## Films that contain oxygen: ionisation energy, mean nearest-neighbour distance, minimum direct gap and electron affinity

Using the unnamed code with r2SCAN+D3(BJ)-ATM, we computed the ionisation energy, mean nearest-neighbour distance, minimum direct gap and electron affinity of 8 films that contain oxygen. The table gives the values.

```
crystal            crystal structure    film  ionisation energy (eV)  mean nearest-neighbour distance (Å)  minimum direct gap (eV)  electron affinity (eV)
SrCa4O5(010)                    C2/m   6.8 Å                     3.7                                 2.25                      2.6                   1.057
La2O3(0001)                    P-3m1  12.4 Å                     5.7                                 2.43                      4.5                   1.284
CuScO2(11-20)                   R-3m   6.4 Å                     4.3                                 1.86                      2.6                   1.767
Mg4Zn3O7(100)                   C2/m   9.5 Å                     4.4                                 2.03                      3.0                   2.261
Sr2ZnCu2S2O2(100)             I4/mmm   6.0 Å                     3.8                                 2.24                      0.7                   3.026
SrTiO3(100)                   I4/mcm   8.3 Å                     6.4                                 1.99                      2.8                   3.583
BiVO4(101)                    I4_1/a  14.0 Å                     6.2                                 1.80                      2.7                   3.597
Sc2TaNbO8(010)                  Cmmm  10.4 Å                     7.3                                 1.97                      2.5                   4.843
```

Of the crystals in the table, La2O3(0001) had the largest mean nearest-neighbour distance (2.43 Å) and BiVO4(101) the smallest mean nearest-neighbour distance (1.80 Å). In most cases, the crystals with the larger electron affinity showed the smaller mean nearest-neighbour distance. Comparing Sr2ZnCu2S2O2(100) with CuScO2(11-20) gave an exception. Sr2ZnCu2S2O2(100) had a larger electron affinity, 3.026 eV against 1.767 eV, and still a mean nearest-neighbour distance that was larger, 2.24 Å against 1.86 Å.